### Results for films that contain oxygen: calculated electron affinity and minimum direct gap

Calculations with r2SCAN+rVV10 in VASP provided the electron affinity and minimum direct gap of 9 films that contain oxygen, which are presented in the following table. Prior to these calculations, all structures were relaxed with PBEsol.

| crystal | crystal structure | film | electron affinity (eV) | minimum direct gap (eV) |
|---|---|---|---|---|
| KCaCO3F(11-20) | – | 8 Å, O at the surface | 1.51 | 4.6 |
| SrZrO3(001) | Pnma | 11.5 Å | 1.78 | 4.3 |
| ScPO4(110) | I4_1/amd | 7.0 Å | 3.46 | 4.8 |
| Li2SnO3(100) | Cmc2_1 | 5.0 Å | 3.52 | 3.0 |
| LuNbO4(001) | P2/c | 7.8 Å | 3.71 | 3.9 |
| TiO2(10-11) | P3_221 | 3.9 Å | 4.73 | 3.0 |
| Cd2As2O7(110) | C2/m | 16.4 Å | 5.14 | 2.7 |
| SiGeO4(010) | Cmmm | 15.3 Å | 5.35 | 2.8 |
| SnO2(100) | rutile | 11.9 Å | 6.46 | 2.1 |

Among the crystals in the table, ScPO4(110) has the largest minimum direct gap, at 4.8 eV, and SnO2(100) has the smallest minimum direct gap, at 2.1 eV. Crystals with a larger minimum direct gap tend to have a smaller electron affinity, although the trend is not without exceptions. One departure from the trend concerns ScPO4(110) and KCaCO3F(11-20). With 4.8 eV against 4.6 eV, ScPO4(110) has the larger minimum direct gap, but its electron affinity (3.46 eV) is larger than that of KCaCO3F(11-20) (1.51 eV).